Data on crystals that contain carbon: elastic constant C13, volume per atom and Young's modulus

This table collects the calculated elastic constant C13, volume per atom and Young's modulus of 6 crystals that contain carbon. All values come from PBE calculations carried out in VASP 6.6.1.

| crystal | structure | C13 (GPa) | volume per atom (Å³) | Young's modulus (GPa) |
|---|---|---|---|---|
| MoSiC2 | P-4m2 | 166 | 11.9 | 181.40 |
| Si7C | I-42m | 71 | 17.4 | 184.33 |
| SiPbC2 | P6_3mc | 51 | 14.4 | 226.06 |
| SnC3 | P-4m2 | 115 | 10.4 | 310.84 |
| Ta2NbC3 | P-3m1 | 202 | 11.2 | 514.87 |
| GeC3 | P-4m2 | 123 | 8.7 | 521.05 |

The volume per atom ranges from 8.7 Å³ for GeC3 to 17.4 Å³ for Si7C. The Young's moduli and volumes per atom broadly run in opposite directions: crystals with a higher Young's modulus mostly show a smaller volume per atom. The tendency does not hold for Si7C and MoSiC2. Here the crystal with the higher Young's modulus, Si7C (184.33 GPa against 181.40 GPa), has the larger volume per atom (17.4 Å³ against 11.9 Å³). The 3 crystals that contain silicon have a mean volume per atom of 14.6 Å³, against 10.1 Å³ for the rest. A nearly identical Young's modulus need not mean a similar volume per atom, as MoSiC2 (181.40 GPa, 11.9 Å³) and Si7C (184.33 GPa, 17.4 Å³) show.